Overview of the calculated mean nearest-neighbour distance and surface energy of films that contain iron

The table collects the calculated mean nearest-neighbour distance and surface energy of 12 films that contain iron, obtained with MACE-MPA-0 as implemented in MACE 0.3.16.

```
crystal         crystal structure    film  mean nearest-neighbour distance (Å)  surface energy (J/m²)
Fe4Ni(100)                   C2/m  17.5 Å                               2.4439                  2.754
MnFeB2(010)                Pmc2_1   8.1 Å                               1.9096                  2.752
Fe3Ni2(0001)                 R-3m   8.2 Å                               2.3728                  2.557
Fe3Co2Pt(010)                Cmmm   5.8 Å                               2.5500                  2.469
Fe2Ni5(100)                  C2/m   5.0 Å                               2.3962                  2.297
FeCo2WP2(100)              Pmn2_1   5.4 Å                               2.2493                  2.104
FeNi(110)                  P4/mmm   3.5 Å                               2.4238                  2.080
FeB2(100)                    Pnma   4.8 Å                               1.7803                  1.820
Fe2PdRu(110)               P4/mmm   6.3 Å                               2.5580                  1.721
CeFeCoGe2(100)              I-4m2   6.0 Å                               2.4132                  1.541
FePd3(111)             Cu3Au type   4.4 Å                               2.6182                  1.379
BaFe2S3(110)                 Cmcm  13.6 Å                               2.3273                  0.312
```

The mean nearest-neighbour distance is largest for FePd3(111) (2.6182 Å) and smallest for FeB2(100) (1.7803 Å). Within this set, the surface energy cannot be inferred from the mean nearest-neighbour distance, as no clear trend connects the two. A similar mean nearest-neighbour distance does not imply a similar surface energy, as shown by Fe4Ni(100) (2.4439 Å, 2.754 J/m²) and CeFeCoGe2(100) (2.4132 Å, 1.541 J/m²).